A table of Debye temperature, bulk modulus and lattice parameter a for crystals of space group Pm-3m

This table brings together 14 crystals of space group Pm-3m and their Debye temperature, bulk modulus and lattice parameter a. The numbers come from HSE06 calculations run in the unnamed code.

```
crystal,elastic Debye temperature (K),bulk modulus (GPa),a (Å)
CdPb3S4,239,59.5,5.8568
Cd3PbSe4,229,61.0,5.8165
Y3GaO,362,89.4,4.6847
MgSc3O,584,90.9,4.4756
Y3MgO,397,73.3,4.8326
Y3MgN,386,76.5,4.8802
TaV3C4,854,339.7,4.2190
La3ScO,255,57.4,5.1293
Sc3ZnO,569,107.1,4.3535
Cd3PbS4,274,70.2,5.5933
Y3AlO,395,88.3,4.7130
HfTa3CN3,506,340.7,4.4308
Al8CoNi3,464,121.6,5.6281
Y3InO,337,85.6,4.7661
```

As a rule of thumb, the Debye temperature tends to be higher where the bulk modulus is higher. There are exceptions. Not every crystal fits, though. Y3GaO has a higher bulk modulus than Y3MgO (89.4 GPa against 73.3 GPa), yet a lower Debye temperature (362 K against 397 K). Cd3PbSe4 and La3ScO also go against the trend: Cd3PbSe4 has the higher bulk modulus (61.0 GPa against 57.4 GPa), yet its Debye temperature of 229 K is lower than the 255 K of La3ScO. With only one element changing down its group, the bulk modulus wanders up and down: Y3AlO 88.3 GPa, Y3GaO 89.4 GPa, Y3InO 85.6 GPa. TaV3C4 and HfTa3CN3 have nearly the same bulk modulus (339.7 GPa and 340.7 GPa), but their Debye temperature differs clearly (854 K against 506 K).